This entry holds the minimum direct gaps of 12 crystals that contain indium, as calculated with PW91 in VASP. Structural relaxation was done beforehand with PBE. The mean atomic mass is fixed by the formula and is not an output of the calculations.

| crystal | structure | minimum direct gap (eV) | mean atomic mass (u) |
|---|---|---|---|
| YAl2InO6 | R32 | 2.2 | 35.4 |
| Al2GaInN4 | P-4m2 | 1.6 | 36.8 |
| Ca2In2O5 | Ima2 | 1.0 | 43.3 |
| GaIn3O6 | R3 | 1.3 | 51.0 |
| In2S3 | R-3c | 0.5 | 65.2 |
| GaIn5P6 | P31m | 0.6 | 69.1 |
| LiInSe2 | I-42d | 1.6 | 69.9 |
| Cs2InSbBrCl5 | I4mm | 0.9 | 76.0 |
| KInSe2 | I-42d | 1.4 | 78.0 |
| Cs2InBiBrCl5 | I4mm | 1.4 | 84.7 |
| ZnIn2Se4 | I-4 | 1.0 | 87.3 |
| In2Tl2IBr2Cl | P4mm | 1.5 | 120.1 |

Across these crystals, the minimum direct gap does not follow the mean atomic mass in any obvious way. With mean atomic masses of 69.1 u and 69.9 u, GaIn5P6 and LiInSe2 are close in mean atomic mass, yet the minimum direct gap is 0.6 eV for GaIn5P6 and 1.6 eV for LiInSe2. Of all entries, YAl2InO6 shows the largest minimum direct gap (2.2 eV) and In2S3 the smallest (0.5 eV).